The table lists 11 crystals of space group I-42m that contain sulfur. For each one it gives the formation energy and lattice parameter a. All values were calculated with PBEsol in VASP 6.6.1.

```
crystal,formation energy (eV/atom),a (Å)
Zr3TiS8,-1.331,6.13
ZrHf2TiS8,-1.315,6.09
Hf3TiS8,-1.308,6.08
Mg2GaCuS4,-0.993,5.46
Mg2GaAuS4,-0.901,5.64
LiGa2AgS4,-0.766,5.24
Zn4TeSeS2,-0.635,5.61
AlIn3S4,-0.610,7.69
GaIn3S4,-0.488,7.67
Cu2HgSnS4,-0.333,5.54
Hg4TeS3,-0.150,6.05
```

The lattice parameter a spans from 5.24 Å for LiGa2AgS4 to 7.69 Å for AlIn3S4. Plot lattice parameter a against formation energy for these crystals. The points show no clear pattern.